Exercise: comparing minimum optical phonon frequency, elastic constant C44, Young's modulus and elastic constant C12 across crystals of four elements

The table below lists the minimum optical phonon frequency, elastic constant C44, Young's modulus and elastic constant C12 of 13 crystals of four elements, all calculated with SevenNet-l3i5+D3(BJ) in SevenNet 0.13.0.

```
crystal     structure  min. optical phonon at Γ (cm⁻¹)  C44 (GPa)  Young's modulus (GPa)  C12 (GPa)
MgHgTeSe          R3m                             26.8       10.4                  31.98         35
Ba2SnPbF8        P4mm                             27.0        8.9                  33.13          2
RbGaH8N4         P4/n                             36.7        8.8                  22.85          5
LaAgSeO          P3m1                             39.4        6.6                  32.99         71
YBe2N2Cl        P-6m2                             45.9       36.7                 139.84        132
Zn3AlGaO6         R3m                             54.4       43.5                 134.74        146
ScAlCu2O4       P-3m1                             56.5       21.9                 136.65         86
YSc5In2N8         R3m                             62.1       99.9                 275.58        119
RbLiBrCl          R3m                             72.2       14.1                  18.55         20
BaMgTeSe          R3m                             76.3       21.7                  47.89         37
Hf2NiPtGe2      P-4m2                             88.5       51.0                 127.63        119
Zr2NiPtGe2      P-4m2                             99.8       46.0                 114.45        110
GaInB2N4        P-42m                            165.0      112.2                 284.96        150
```

Reading down the minimum optical phonon frequency column, GaInB2N4 has the highest value at 165.0 cm⁻¹, and MgHgTeSe has the lowest at 26.8 cm⁻¹. Now compare minimum optical phonon frequency with elastic constant C44. On the whole, the crystals with a higher minimum optical phonon frequency are also the ones whose elastic constant C44 is higher. A departure from this is found for LaAgSeO and MgHgTeSe. Although the minimum optical phonon frequency of LaAgSeO is higher (39.4 cm⁻¹ versus 26.8 cm⁻¹), its elastic constant C44 is lower (6.6 GPa versus 10.4 GPa).